### Crystals that contain cadmium and their band gap and mean nearest-neighbour distance

We ran MS2 calculations in GPAW on 14 crystals that contain cadmium, and what you see in the table are the resulting band gap and mean nearest-neighbour distance.

<table>
<tr><th>crystal</th><th>structure</th><th>band gap (eV)</th><th>mean nearest-neighbour distance (Å)</th></tr>
<tr><td>Cd4TeSeS2</td><td>Cm</td><td>0.78</td><td>2.594</td></tr>
<tr><td>CdPd</td><td>CsCl type</td><td>0.00</td><td>2.782</td></tr>
<tr><td>Cd5HgS6</td><td>Pm</td><td>1.05</td><td>2.544</td></tr>
<tr><td>ZnCdSeS</td><td>R3m</td><td>1.48</td><td>2.413</td></tr>
<tr><td>MgCdSeS</td><td>R3m</td><td>2.13</td><td>2.499</td></tr>
<tr><td>CdSnS2</td><td>P-4m2</td><td>0.78</td><td>2.618</td></tr>
<tr><td>ZnCdHgTe3</td><td>P3m1</td><td>0.40</td><td>2.717</td></tr>
<tr><td>CdAg</td><td>CsCl type</td><td>0.00</td><td>2.865</td></tr>
<tr><td>Cd3Te2Se</td><td>P-3m1</td><td>0.00</td><td>2.921</td></tr>
<tr><td>Cd2TeSe</td><td>P-4m2</td><td>0.80</td><td>2.701</td></tr>
<tr><td>CdS</td><td>zinc blende</td><td>1.42</td><td>2.541</td></tr>
<tr><td>CdS</td><td>wurtzite</td><td>1.50</td><td>2.540</td></tr>
<tr><td>Cd2TeS</td><td>P3m1</td><td>0.38</td><td>2.633</td></tr>
<tr><td>CdTe</td><td>zinc blende</td><td>1.02</td><td>2.811</td></tr>
</table>

Now compare mean nearest-neighbour distance with band gap: crystals with a larger mean nearest-neighbour distance mostly have a smaller band gap. If you compare CdTe with Cd2TeS, it goes against the trend. CdTe has the larger mean nearest-neighbour distance (2.811 Å against 2.633 Å), and still its band gap (1.02 eV) is larger than that of Cd2TeS (0.38 eV). For the band gap, the 8 crystals that contain sulfur give a mean of 1.19 eV, and all the others a mean of 0.37 eV.